Listed below are band gap, mean nearest-neighbour distance and lattice parameter c of 6 crystals of space group P-42m that contain tellurium. All values were calculated with LDA using CP2K.

\begin{tabular}{lrrr}
\hline
crystal & band gap (eV) & mean nearest-neighbour distance (Å) & c (Å) \\
\hline
Al2HgTe4 & 1.05 & 2.6548 & 6.2139 \\
Hg4Te2SeS & 0.00 & 2.6300 & 6.2096 \\
ZnAl2Te4 & 1.40 & 2.6224 & 5.9642 \\
Cd4Te2SeS & 0.35 & 2.6172 & 6.1661 \\
Mg4Te2SeS & 1.72 & 2.5736 & 6.0742 \\
Zn4Te2SeS & 0.89 & 2.4219 & 5.7195 \\
\hline
\end{tabular}

A larger mean nearest-neighbour distance tends to go with a larger lattice parameter c, though not without exceptions. ZnAl2Te4 and Cd4Te2SeS go against this tendency. The mean nearest-neighbour distance of ZnAl2Te4 is 2.6224 Å and that of Cd4Te2SeS is 2.6172 Å, but the lattice parameter c of ZnAl2Te4, 5.9642 Å, is smaller than that of Cd4Te2SeS, 6.1661 Å. The lattice parameter c is largest for Al2HgTe4 and smallest for Zn4Te2SeS. The lattice parameter c rises at every step of Zn4Te2SeS 5.7195 Å, Cd4Te2SeS 6.1661 Å, Hg4Te2SeS 6.2096 Å, where a single element is replaced by the next one down its group.